## Calculated values of change in volume per atom, distance to the site's neighbours and substitution energy across gallium-doped crystals

The table that follows reports the change in volume per atom, distance to the site's neighbours and substitution energy of 14 gallium-doped crystals, each calculated with r2SCAN in VASP.

```
crystal    crystal structure                      defect  change in volume (%)  mean distance to neighbours (Å)  substitution energy (eV)
Ba2SnO4                 Pbam  Ga-doped, cell of 28 atoms                 6.513                             2.34                       1.4
YB4                   P4/mbm  Ga-doped, cell of 40 atoms                 4.111                             1.97                       4.8
AlB2                  P6/mmm  Ga-doped, cell of 72 atoms                 2.537                             1.96                       3.5
Si3Sn3N8                 P-6  Ga-doped, cell of 28 atoms                 2.455                             1.92                       3.2
ScAlO3                   R3c  Ga-doped, cell of 40 atoms                 1.284                             1.99                       3.3
Hf5Si3              P6_3/mcm  Ga-doped, cell of 32 atoms                 0.428                             2.90                       0.6
Ru4SiGe3                  R3  Ga-doped, cell of 32 atoms                 0.402                             2.52                       0.5
ScAl2InS6                 R3  Ga-doped, cell of 40 atoms                 0.376                             2.49                       1.5
SrPd2Ge2              I4/mmm  Ga-doped, cell of 25 atoms                 0.152                             2.58                      −0.1
Si                      Ia-3  Ga-doped, cell of 32 atoms                 0.084                             2.44                       0.4
LaRhGe3                 I4mm  Ga-doped, cell of 25 atoms                −0.141                             2.60                      −0.1
CaAl2            cubic Laves  Ga-doped, cell of 24 atoms                −0.344                             2.83                      −0.2
In2Pt8As              P4/mmm  Ga-doped, cell of 44 atoms                −0.661                             2.80                       0.1
HfN                rock salt  Ga-doped, cell of 32 atoms                −0.694                             2.17                       4.5
```

As a rule, though not without exceptions, a higher substitution energy goes along with a smaller distance to the site's neighbours in this set. An exception is Ga-doped Hf5Si3: its substitution energy is higher than that of Ga-doped SrPd2Ge2 (0.6 eV against −0.1 eV), yet its distance to the site's neighbours is larger (2.90 Å against 2.58 Å). Energies of the neutral defects are given relative to the pure elements, with which atoms are exchanged.